# Table of density of states near the Fermi level and work function for films with (111) faces

Calculated with SCAN in GPAW 26.7.0, the density of states near the Fermi level and work function of 7 films with (111) faces are set out below. The geometries were taken from an earlier relaxation with PBEsol.

| crystal | crystal structure | film | DOS within 0.2 eV of the Fermi level (states/eV per atom) | work function (eV) |
|---|---|---|---|---|
| Au2Rh3(111) | – | 11 Å, Au at the surface | 1.03 | 5.316 |
| CuAu3(111) | Cu3Au type | 6.9 Å | 0.40 | 5.284 |
| Rh(111) | – | 11 Å, Rh at the surface | 1.43 | 5.162 |
| Cu3Au(111) | Cu3Au type | 8.6 Å | 0.27 | 5.025 |
| TiAl2(111) | fluorite | 17.8 Å | 0.77 | 4.546 |
| Mo(111) | bcc | 7.2 Å | 0.90 | 4.130 |
| In(111) | bcc | 10.7 Å | 0.46 | 3.977 |

The highest density of states near the Fermi level in the table belongs to Rh(111), at 1.43 states/eV per atom, and the lowest to Cu3Au(111), at 0.27 states/eV per atom. There is no evident connection here between work function and density of states near the Fermi level. Although their work functions are almost equal, at 5.316 eV and 5.284 eV, Au2Rh3(111) and CuAu3(111) differ clearly in density of states near the Fermi level: 1.03 states/eV per atom against 0.40 states/eV per atom.